Calculated density, elastic constant C13 and mean nearest-neighbour distance of crystals of space group P4/mmm that contain oxygen

Using SevenNet-0 in SevenNet, the density, elastic constant C13 and mean nearest-neighbour distance were calculated for 7 crystals of space group P4/mmm that contain oxygen, and these values make up the table below. The mean atomic mass in the table is not a result of the calculations, since it follows directly from the chemical formula.

\begin{tabular}{lrrrr}
\hline
crystal & density (g/cm³) & C13 (GPa) & mean nearest-neighbour distance (Å) & mean atomic mass (u) \\
\hline
LuY2ClO4 & 5.63 & 17.8 & 2.35 & 57 \\
Ba3Zr2NbO9 & 6.10 & 88.6 & 2.27 & 55 \\
Ba2CoNiO5 & 6.13 & 89.0 & 2.08 & 52 \\
BaNb2PbO6 & 7.39 & 98.3 & 2.23 & 63 \\
KYHf2O6 & 7.02 & 102.3 & 2.20 & 58 \\
SrZrTi2O6 & 5.18 & 111.7 & 2.09 & 37 \\
LaAl2FeO6 & 5.48 & 154.2 & 2.00 & 34 \\
\hline
\end{tabular}

In most cases, the crystals with a larger mean nearest-neighbour distance are the ones whose elastic constant C13 is lower, so the two properties tend to change in opposite directions. KYHf2O6 does not follow this trend, however: its mean nearest-neighbour distance is larger than that of Ba2CoNiO5 (2.20 Å against 2.08 Å), yet its elastic constant C13, 102.3 GPa, is higher than the 89.0 GPa of Ba2CoNiO5. The two ends of the range of elastic constant C13 are LaAl2FeO6, with the highest elastic constant C13 of 154.2 GPa, and LuY2ClO4, with the lowest elastic constant C13 of 17.8 GPa.